### Crystals of three elements: volumes per atom

Calculations with BLYP, performed in VASP, yield the volumes per atom of the 13 crystals of three elements listed below. The mean atomic mass given in the table is not a result of the calculations but follows directly from the chemical formula.

```json
[
  {"crystal": "ZrHf3N4 (Pmmm)", "volume per atom (Å³)": 12.201, "mean atomic mass (u)": 85},
  {"crystal": "Ca4Bi2O (I4/mmm)", "volume per atom (Å³)": 27.898, "mean atomic mass (u)": 85},
  {"crystal": "Hf3TiN4 (Pmmm)", "volume per atom (Å³)": 11.638, "mean atomic mass (u)": 80},
  {"crystal": "Ga4SbAs3 (P-43m)", "volume per atom (Å³)": 26.956, "mean atomic mass (u)": 78},
  {"crystal": "SnPbO3 (cubic perovskite)", "volume per atom (Å³)": 14.496, "mean atomic mass (u)": 75},
  {"crystal": "ZrNbFe2 (Amm2)", "volume per atom (Å³)": 15.826, "mean atomic mass (u)": 74},
  {"crystal": "HfTi2N (Cmmm)", "volume per atom (Å³)": 15.383, "mean atomic mass (u)": 72},
  {"crystal": "BaSnO3 (cubic perovskite)", "volume per atom (Å³)": 15.262, "mean atomic mass (u)": 61},
  {"crystal": "Zr2CN (P4/mmm)", "volume per atom (Å³)": 13.031, "mean atomic mass (u)": 52},
  {"crystal": "NaTaO3 (R3c)", "volume per atom (Å³)": 12.528, "mean atomic mass (u)": 50},
  {"crystal": "Mg4CdS5 (R3m)", "volume per atom (Å³)": 24.423, "mean atomic mass (u)": 37},
  {"crystal": "Ti2AlC (P6_3/mmc)", "volume per atom (Å³)": 14.463, "mean atomic mass (u)": 34},
  {"crystal": "B2AsP (P-4m2)", "volume per atom (Å³)": 13.274, "mean atomic mass (u)": 32}
]
```

Of all crystals listed, Ca4Bi2O has the largest volume per atom (27.898 Å³) and Hf3TiN4 the smallest (11.638 Å³). Within this table, the mean atomic mass and the volume per atom show no clear relation. The mean volume per atom is 13.063 Å³ over the 4 crystals that contain nitrogen and 18.347 Å³ over the remaining ones.